## Volume per atom and density of crystals that contain nitrogen

The table below lists the volume per atom and density of 7 crystals that contain nitrogen, as calculated with SevenNet-l3i5+D3(BJ) in SevenNet. It should be noted that the mean atomic mass is taken from the formula rather than from the calculations.

\begin{tabular}{lrrrr}
\hline
crystal & structure & volume per atom (Å³) & mean atomic mass (u) & density (g/cm³) \\
\hline
La2In2N3F3 & Pm & 16.1 & 61 & 6.264 \\
Ga3AlN4 & P-43m & 11.2 & 37 & 5.403 \\
ZrSi4GeN8 & R3m & 9.5 & 28 & 4.855 \\
YAl3N4 & C2/m & 9.9 & 28 & 4.736 \\
Sc3GaN4 & P-3m1 & 12.7 & 33 & 4.264 \\
GaAl3N4 & P-43m & 10.7 & 26 & 4.021 \\
Al6GaN7 & R3m & 10.6 & 24 & 3.695 \\
\hline
\end{tabular}

The density ranges from 3.695 g/cm³ for Al6GaN7 to 6.264 g/cm³ for La2In2N3F3. Crystals with a higher mean atomic mass mostly have a higher density as well. Sc3GaN4 and ZrSi4GeN8 run against this tendency. Although Sc3GaN4 has the higher mean atomic mass (33 u, compared with 28 u for ZrSi4GeN8), its density of 4.264 g/cm³ is lower than the 4.855 g/cm³ of ZrSi4GeN8. Sc3GaN4 is the less dense of the two although its atoms are heavier. This is explained by the larger volume per atom of Sc3GaN4, 12.7 Å³ against 9.5 Å³ for ZrSi4GeN8. Since density is the mean atomic mass divided by the volume per atom, the larger volume outweighs the larger mass. The 4 crystals that contain gallium have a mean density of 4.346 g/cm³, the others one of 5.285 g/cm³.